Progress table: density, formation energy and volume per atom of crystals that contain copper

In this round I calculated density, formation energy and volume per atom for 10 crystals that contain copper using GPAW with RPBE, and I list the values here. I list the mean atomic mass for reference. It comes from the chemical formula, not from the calculations.

| crystal | structure | density (g/cm³) | mean atomic mass (u) | formation energy (eV/atom) | volume per atom (Å³) |
|---|---|---|---|---|---|
| NaZn2CuH6 | Fm-3m | 3.80 | 22 | 0.38 | 9.7 |
| Al2Cu | P4/mmm | 3.87 | 39 | −0.02 | 16.8 |
| AlCuRu | half-Heusler | 6.78 | 64 | 0.21 | 15.6 |
| Co2Cu | P4/mmm | 7.04 | 60 | 0.74 | 14.3 |
| Cu2AgSn | P-6m2 | 7.66 | 88 | 0.17 | 19.2 |
| Cu2SnBi | P-6m2 | 8.79 | 114 | 0.05 | 21.5 |
| AlCuIr | half-Heusler | 9.91 | 94 | 0.04 | 15.8 |
| CuAgAu2Sn2 | Cmcm | 10.77 | 134 | −0.08 | 20.6 |
| CuIr | R-3m | 15.46 | 128 | 0.11 | 13.7 |
| CuIr | CsCl type | 15.70 | 128 | 0.33 | 13.5 |

Of the crystals in the table, CuIr (CsCl type) has the highest density (15.70 g/cm³) and NaZn2CuH6 the lowest density (3.80 g/cm³). As far as I can see, the density tends to follow the mean atomic mass: where the mean atomic mass is higher, the density is usually higher too. The trend fails for CuAgAu2Sn2 and CuIr (CsCl type). CuAgAu2Sn2 leads in mean atomic mass, 134 u to 128 u, and yet its density of 10.77 g/cm³ is lower than the 15.70 g/cm³ of CuIr (CsCl type). Despite the heavier atoms of CuAgAu2Sn2, its density is below that of CuIr (CsCl type). I attribute this to the larger room each atom takes up in CuAgAu2Sn2, with a volume per atom of 20.6 Å³ compared with 13.5 Å³, since density is mean atomic mass over volume per atom. The 3 crystals that contain iridium have a mean density of 13.69 g/cm³, while the others average 6.96 g/cm³.